Crystals that contain silver compared by density and volume per atom

Below are 16 crystals that contain silver. For each, density and volume per atom were computed with rev-vdW-DF2 in VASP 6.6.1.

| crystal | structure | density (g/cm³) | volume per atom (Å³) |
|---|---|---|---|
| CdAg2GeTe4 | I-42m | 5.850 | 32.331 |
| GaAgSeS | R3m | 5.789 | 20.698 |
| LaAgNCl | R3m | 6.058 | 20.300 |
| In3CuAg2Au9 | P3m1 | 13.121 | 20.219 |
| Sc2GaAg | P4/mmm | 5.772 | 19.239 |
| AgBS2 | Pmc2_1 | 3.965 | 19.138 |
| MgAg | CsCl type | 6.110 | 17.962 |
| InCuAg | I4mm | 9.254 | 17.122 |
| Al3Ag | Pmmm | 4.694 | 16.698 |
| AgF | I4/mmm | 6.769 | 15.560 |
| Al2CuAg | P4mm | 6.118 | 15.293 |
| AgF2 | Pbca | 5.749 | 14.044 |
| GaAgO2 | R3m | 6.410 | 13.573 |
| AgNO2 | Imm2 | 4.760 | 13.421 |
| GaAgO2 | P4/mmm | 6.744 | 12.902 |
| AgAu3C8 | Amm2 | 8.582 | 12.816 |

At the top for density stands In3CuAg2Au9, with 13.121 g/cm³. At the bottom stands AgBS2, with 3.965 g/cm³. No clear link between volume per atom and density appears here. Mean atomic mass divided by volume per atom gives the density. In u and Å³, multiplying by 1.6605 yields g/cm³. The mean density is 9.498 g/cm³ for the 3 crystals that contain copper, and 5.942 g/cm³ for the rest.